Gallium-doped crystals: substitution energy and change in volume per atom

This update covers 17 gallium-doped crystals, with the substitution energy and change in volume per atom of each calculated with PET-OMAD-S in UPET.

\begin{tabular}{lrrrr}
\hline
crystal & crystal structure & defect & substitution energy (eV) & change in volume (\%) \\
\hline
Cd2SnSeS2 & I4mm & Ga-doped, cell of 30 atoms & 0.00 & -1.7 \\
Mg & fcc & Ga-doped, cell of 27 atoms & -0.22 & -1.1 \\
NbSnS2 & P6\_3/mmc & Ga-doped, cell of 32 atoms & 0.26 & -0.8 \\
Mg2Cd3Ag3 & P-6m2 & Ga-doped, cell of 24 atoms & 0.04 & -0.8 \\
Al4InSbAs4 & Imm2 & Ga-doped, cell of 30 atoms & 0.13 & -0.1 \\
NaAlSi & P4/nmm & Ga-doped, cell of 24 atoms & 0.18 & 0.0 \\
Si5Ge3 & Cm & Ga-doped, cell of 32 atoms & 0.17 & 0.1 \\
Hf2Ge & I4/mcm & Ga-doped, cell of 24 atoms & 0.72 & 0.2 \\
Cu2HgSiTe4 & I-42m & Ga-doped, cell of 32 atoms & -0.69 & 0.3 \\
Nb5Si3 & P6\_3/mcm & Ga-doped, cell of 32 atoms & 0.93 & 0.4 \\
Si3Ge2 & R-3m & Ga-doped, cell of 30 atoms & 0.11 & 0.5 \\
Pt4SiGe & C2/m & Ga-doped, cell of 24 atoms & 0.69 & 0.6 \\
W2MoSi6 & Fmmm & Ga-doped, cell of 27 atoms & 0.59 & 0.6 \\
LiZnSb & P6\_3mc & Ga-doped, cell of 24 atoms & 0.34 & 0.9 \\
Co3NiSi8 & Pm-3m & Ga-doped, cell of 24 atoms & 0.64 & 0.9 \\
WMoSi2C4 & P3m1 & Ga-doped, cell of 32 atoms & 1.63 & 1.1 \\
Si3Ge3N8 & R-3m & Ga-doped, cell of 28 atoms & 3.60 & 2.0 \\
\hline
\end{tabular}

Of the crystals in the table, Ga-doped Si3Ge3N8 has the highest substitution energy, at 3.60 eV, and Ga-doped Cu2HgSiTe4 the lowest, at −0.69 eV. On the whole, the change in volume per atom follows the substitution energy upward, although some crystals may not fit the trend. A case that breaks the pattern is Ga-doped NbSnS2 next to Ga-doped Cu2HgSiTe4. Its substitution energy is higher, 0.26 eV compared with −0.69 eV, and still its change in volume per atom is smaller, −0.8 % compared with 0.3 %.